### Calculated density, effective electron mass and effective hole mass for a set of crystals of four elements

The table below lists the density, effective electron mass and effective hole mass of 15 crystals of four elements, calculated with r2SCAN in VASP.

```
crystal,structure,density (g/cm³),electron mass (mₑ),hole mass (mₑ)
K6NbAsSe8,R3,3.3,0.7,1.31
LaTaSn2O6,Fm-3m,6.8,0.3,0.47
K4MgNi3F12,Im-3m,3.8,1.8,1.22
HfSn3Se4S4,R-3m,5.3,0.4,0.44
Sr2HfPbO6,Amm2,7.5,0.2,0.80
ZrHf2TiO8,I-42m,7.9,2.8,1.64
MgZnCd2Se4,R3m,4.9,0.1,0.32
AlGaIn4P6,Cm,4.3,0.1,0.22
Al2GaSbAs2,I-4m2,4.4,0.2,0.20
Al5Ga3Sb2As6,Cm,4.4,0.1,0.18
B8SbAsP6,Amm2,3.9,0.3,0.27
Bi4AsIO4,C2/m,9.0,0.2,0.22
Ba4BiPO,I4mm,5.4,0.3,0.32
BeAg2SnSe4,I-4,5.6,0.1,0.34
CaMg2CdO4,Cm,3.8,0.3,2.54
```

At the two ends of the density range stand Bi4AsIO4, at the top with 9.0 g/cm³, and K6NbAsSe8, at the bottom with 3.3 g/cm³. Knowing the effective electron mass of a crystal in this set tells us little about its density.